Calculations with AM05, performed in SIESTA, provide the net spin moments per atom of 11 crystals that contain chromium, which are shown in the table. Structural relaxation was done separately, with PBEsol, before the properties were calculated. The mean atomic mass is derived from the composition given by the formula, not from any calculation.

| crystal | mean atomic mass (u) | net moment per atom (μB) |
|---|---|---|
| CrCuTe2 (P-3m1) | 92.7 | 0.78 |
| MnCrCdO4 (C2/c) | 40.5 | 0.00 |
| Ti3Cr2MoN6 (P-6) | 35.6 | 0.01 |
| NbCrO4 (Pmn2_1) | 34.8 | 0.49 |
| TaCrO4 (Pmn2_1) | 49.5 | 0.50 |
| TiCrN2 (P-6) | 32.0 | 0.00 |
| CrMo3N4 (P-3m1) | 49.5 | 0.00 |
| CrF3 (R-3c) | 27.2 | 0.75 |
| CrAuTe2 (P-3m1) | 126.0 | 0.80 |
| Ti3CrMo2N6 (P-6) | 39.3 | 0.01 |
| MgCr4CoO8 (F-43m) | 29.9 | 1.06 |

The mean atomic mass does not follow the net spin moment per atom in any evident way here. Of the crystals listed, 4 contain nitrogen. Their mean net spin moment per atom is 0.01 μB, while the mean for all others is 0.63 μB.